## Calculated bulk modulus, formation energy and volume per atom for crystals of space group I-42m

Each row is one of 16 crystals of space group I-42m. The columns give bulk modulus, formation energy and volume per atom. Every value was calculated with PET-MAD-S 1.6, using UPET.

| crystal | bulk modulus (GPa) | formation energy (eV/atom) | volume per atom (Å³) |
|---|---|---|---|
| NbV8MoSi6 | 186 | −0.5592 | 13.45 |
| ZrHf3In6Au6 | 106 | −0.3184 | 19.73 |
| Be2AlCuS4 | 88 | −1.1038 | 16.37 |
| In2Ag7Au5Sn2 | 84 | −0.0444 | 18.75 |
| Be2InCuS4 | 84 | −0.9221 | 17.54 |
| Cu3AsS4 | 80 | −0.3111 | 18.17 |
| Zn2AlCuS4 | 76 | −1.0074 | 19.00 |
| Mg2ZnCdS4 | 63 | −1.2977 | 22.45 |
| Cu2AgPSe4 | 61 | −0.2028 | 21.80 |
| Mg2GaAgS4 | 61 | −1.1661 | 22.14 |
| CdAg2SiS4 | 60 | −0.5846 | 22.30 |
| LiMg2GaS4 | 51 | −1.4422 | 21.47 |
| Zn4Te3Se | 50 | −0.6535 | 26.97 |
| Li2CdSiS4 | 45 | −1.1556 | 20.46 |
| Hg4Te3Se | 40 | −0.2182 | 34.06 |
| TiTl2CdTe4 | 23 | −0.5843 | 32.77 |

No crystal here exceeds NbV8MoSi6 in bulk modulus, at 186 GPa. None falls below TiTl2CdTe4, at 23 GPa. The bulk modulus and the volume per atom tend to move in opposite directions. Crystals with a higher bulk modulus mostly have a smaller volume per atom. Compare Mg2ZnCdS4 with Li2CdSiS4. The bulk modulus of Mg2ZnCdS4 is higher, at 63 GPa against 45 GPa. The volume per atom of Mg2ZnCdS4 is larger, at 22.45 Å³ against 20.46 Å³. This breaks the trend. The 3 crystals that contain tellurium have a mean bulk modulus of 38 GPa. The others average 80 GPa.